For 7 crystals of two elements, basal-plane Drude plasma energy, entropy at 298 K and bulk modulus were computed with Quantum ESPRESSO 7.5 at the PBEsol level and are collected below.

\begin{tabular}{lrrrr}
\hline
crystal & structure & basal-plane Drude plasma energy (eV) & entropy at 298 K (J/(K·mol of atoms)) & bulk modulus (GPa) \\
\hline
AlAg & P4/mmm & 8.363 & 37 & 104.1 \\
LiPt & WC type & 8.016 & 28 & 129.8 \\
AlRu & NiAs type & 5.059 & 29 & 207.8 \\
TaP & WC type & 1.897 & 24 & 216.8 \\
ZrC & rock salt & 3.181 & 16 & 236.5 \\
TiC & rock salt & 3.584 & 12 & 268.7 \\
IrRu & WC type & 8.214 & 31 & 371.1 \\
\hline
\end{tabular}

Crystals with a higher basal-plane Drude plasma energy tend to have a higher entropy at 298 K as well. Compared with TaP, TiC has a higher basal-plane Drude plasma energy (3.584 eV versus 1.897 eV) and yet a lower entropy at 298 K (12 J/(K·mol of atoms) versus 24 J/(K·mol of atoms)). The highest basal-plane Drude plasma energy in the table belongs to AlAg (8.363 eV), the lowest to TaP (1.897 eV).